Below are volume per atom, band gap and formation energy of 7 crystals of space group Pm that contain sulfur. All values come from PBEsol calculations in VASP.

```json
[
  {"crystal": "ZnHg3SeS3", "volume per atom (Å³)": 24.66, "band gap (eV)": 0.000, "formation energy (eV/atom)": -0.310},
  {"crystal": "Pt2Sn2Te2Se3S3", "volume per atom (Å³)": 23.40, "band gap (eV)": 0.000, "formation energy (eV/atom)": -0.362},
  {"crystal": "Mn4S5O3", "volume per atom (Å³)": 14.11, "band gap (eV)": 0.000, "formation energy (eV/atom)": -0.896},
  {"crystal": "Zn3Cd3Te4S2", "volume per atom (Å³)": 27.75, "band gap (eV)": 0.176, "formation energy (eV/atom)": -0.434},
  {"crystal": "Fe2TeS3", "volume per atom (Å³)": 14.95, "band gap (eV)": 0.208, "formation energy (eV/atom)": -0.495},
  {"crystal": "Mg2ZnCdS2O2", "volume per atom (Å³)": 16.91, "band gap (eV)": 1.233, "formation energy (eV/atom)": -1.464},
  {"crystal": "Al3InS4", "volume per atom (Å³)": 21.01, "band gap (eV)": 1.685, "formation energy (eV/atom)": -0.739}
]
```

Crystals with a larger volume per atom mostly have a higher formation energy. One exception is Zn3Cd3Te4S2 compared with ZnHg3SeS3: its volume per atom is larger (27.75 Å³ against 24.66 Å³), but its formation energy is lower (−0.434 eV/atom against −0.310 eV/atom). Of the crystals listed, 3 contain zinc. Their mean volume per atom is 23.11 Å³, compared with 18.37 Å³ for the others. Of the crystals listed, Zn3Cd3Te4S2 has the largest volume per atom (27.75 Å³) and Mn4S5O3 the smallest volume per atom (14.11 Å³). Some of these crystals exist only on paper, and calculations of this kind cannot show which of them can be made.